Calculated density of states near the Fermi level and maximum atomic spin moment of films that contain manganese

With WC in FLEUR, the density of states near the Fermi level and maximum atomic spin moment were calculated for 15 films that contain manganese, and the table collects the results. Before these calculations, the structures were relaxed with PBEsol.

| crystal | crystal structure | film | DOS within 0.2 eV of the Fermi level (states/eV per atom) | max. spin moment of an atom (μB) |
|---|---|---|---|---|
| Mn2AlCu(110) | Pmmm | 8.6 Å | 0.77 | 3.13 |
| MnBi(10-10) | NiAs type | 14.6 Å | 0.49 | 3.54 |
| MnSe(10-10) | NiAs type | 13.1 Å | 0.64 | 3.76 |
| MnO(001) | rock salt | 17.4 Å | 0.48 | 4.16 |
| Mn3Ge(111) | Cu3Au type | 6.2 Å | 1.41 | 2.01 |
| MnAl(101) | P4/mmm | 12.8 Å | 0.68 | 2.72 |
| MnFe2Ni3(001) | P2/m | 12.2 Å | 1.08 | 2.82 |
| Mn2Fe5Co3(110) | – | 10 Å, Mn at the surface | 0.95 | 2.84 |
| MnAlCdCu(110) | P4mm | 8.0 Å | 0.56 | 3.29 |
| MnNi2Sb(110) | Heusler | 6.3 Å | 0.71 | 3.70 |
| MnFeCo2(110) | – | 8 Å, Mn at the surface | 0.81 | 3.18 |
| MnCu2Sn(001) | Cmcm | 8.6 Å | 0.50 | 3.71 |
| MnFe2(001) | Fmmm | 11.9 Å | 1.25 | 2.18 |
| Mn2CoNi(110) | P4/mmm | 8.1 Å | 1.13 | 3.30 |
| Mn2AlAu(110) | Pmmm | 9.0 Å | 0.84 | 3.44 |

In the table, the highest density of states near the Fermi level belongs to Mn3Ge(111) (1.41 states/eV per atom) and the lowest density of states near the Fermi level to MnO(001) (0.48 states/eV per atom). The density of states near the Fermi level and the maximum atomic spin moment tend to move in opposite directions across the table. An exception is Mn2CoNi(110): its density of states near the Fermi level is higher than that of MnAl(101) (1.13 states/eV per atom against 0.68 states/eV per atom), yet its maximum atomic spin moment is larger (3.30 μB against 2.72 μB). Among the crystals, 4 contain iron. Their mean density of states near the Fermi level is 1.02 states/eV per atom, that of the others 0.75 states/eV per atom.